Calculations with PET-OMat-S+D3(BJ) in UPET provide the elastic constant C11 and density of the 9 crystals that contain oxygen compiled below.

```
crystal    structure  C11 (GPa)  density (g/cm³)
Bi2Te2O       P4/nmm         83              8.2
BaHfFe2O6         R3        256              6.9
AlInCu2O4       R-3m        193              5.8
LaClO         P4/nmm        129              5.5
NiO2            R-3m        298              4.7
Mg4ZnO5       I4/mmm        327              4.3
Li2ZrSO6          R3        277              4.2
Na2SbNO6         R32         52              3.2
Li7VO6            R3        179              2.7
```

Sorting the crystals by density does not produce any clear ordering in elastic constant C11. Bi2Te2O has the highest density in the table (8.2 g/cm³), and Li7VO6 the lowest density (2.7 g/cm³).